Below are calculated formation energy, band gap and volume per atom for 9 crystals of four elements. Method: PBEsol, program: SIESTA 5.4.2.

```
crystal             formation energy (eV/atom)  band gap (eV)  volume per atom (Å³)
ScAlMgO4 (Imma)                          −3.31          4.099                 10.82
Ba3SrNb2O9 (P-3m1)                       −3.13          2.884                 15.49
Ba2TaAsO6 (Fm-3m)                        −2.70          2.342                 14.20
YScIn2N4 (I-4m2)                         −1.10          1.092                 12.91
Ga2In2AsP3 (R3m)                         −0.24          0.195                 23.69
Ga6SbPTe4 (C2/m)                         −0.15          0.000                 23.36
HfNbMo2N4 (P3m1)                         −1.16          0.000                 10.42
Ga2CdGeAs4 (I-42m)                       −0.18          0.000                 24.16
In4SbAs2P (Cm)                           −0.15          0.000                 29.34
```

Mean band gap: 3.108 eV for the 3 crystals that contain oxygen, 0.215 eV for all others. Crystals with a larger band gap mostly have a lower formation energy, though not in every case. This does not hold for Ga2In2AsP3 and HfNbMo2N4, though: the band gap of Ga2In2AsP3 is larger (0.195 eV compared with 0.000 eV), yet its formation energy is higher than that of HfNbMo2N4 (−0.24 eV/atom compared with −1.16 eV/atom).